### Comparing crystals of space group P3m1 that contain sulfur by longitudinal speeds of sound

Below are 7 crystals of space group P3m1 that contain sulfur with their longitudinal speeds of sound, as calculated in UPET with PET-MAD-S 1.6. The mean atomic mass in the table comes straight from the formula, not from the calculations.

```
crystal      longitudinal speed of sound (km/s)  mean atomic mass (u)
Zn8Se3S5                                    4.9                  57.5
MgPbSeS                                     4.0                  85.6
Zn4SeS3                                     5.1                  54.6
Zn2Cd3HgS6                                  4.1                  71.7
Cd5Hg3SeS7                                  3.6                  91.7
Cd3HgTe2SeS                                 3.1                 113.0
CdHgSeS                                     3.3                 106.0
```

If you sort the table by longitudinal speed of sound, you get the sorting by mean atomic mass turned upside down, all the way through.

Calculations like these don't tell us whether all of these crystals can actually be made, and some of them exist only on paper.